## A table of band gap, electron affinity and ionisation energy for films that contain aluminium

This table gives calculated band gap, electron affinity and ionisation energy for 13 films that contain aluminium. The calculations used HSE06@PBE and were run in GPAW. Before the calculations, each structure was relaxed with LDA.

```
crystal           crystal structure                    film  band gap (eV)  electron affinity (eV)  ionisation energy (eV)
AlN(110)                zinc blende                  13.8 Å          4.073                   2.460                    6.53
Al2CO(11-20)                  P-6m2                   8.6 Å          3.354                   2.370                    5.72
AlGaO3(001)                    C2/m                  16.5 Å          3.469                   4.676                    8.15
GaAlP2(100)                   P-4m2                  13.4 Å          1.645                   4.315                    5.96
AlInS3(10-10)              P6_3/mmc                   6.8 Å          2.062                   4.466                    6.53
AlGaInAs3(11-20)               P3m1                   4.1 Å          2.321                   3.381                    5.70
YAlO3(11-20)                   P3m1                   9.9 Å          4.388                   1.513                    5.90
AlIn2As2P(010)                   Cm                   6.2 Å          1.071                   4.496                    5.57
AlAgTe2(110)                  I-42d                  13.2 Å          2.113                   3.690                    5.80
Al2InSb2As(100)               I-4m2                   8.6 Å          1.181                   3.814                    5.00
Al3AsP2(100)                   Imm2                   5.8 Å          0.992                   4.940                    5.93
AlGa2P3(11-20)                 P3m1                   5.7 Å          1.069                   4.882                    5.95
Al3InO6(0001)                     –  9 Å, In at the surface          3.525                   2.111                    5.64
```

As a rule, a larger electron affinity comes with a smaller band gap here, with some exceptions. Compare AlGaO3(001) and Al2InSb2As(100). The electron affinity is 4.676 eV for AlGaO3(001) and 3.814 eV for Al2InSb2As(100), so AlGaO3(001) has the larger electron affinity. Still, its band gap of 3.469 eV is larger than the 1.181 eV of Al2InSb2As(100). By band gap, YAlO3(11-20) comes out on top with 4.388 eV and Al3AsP2(100) at the bottom with 0.992 eV.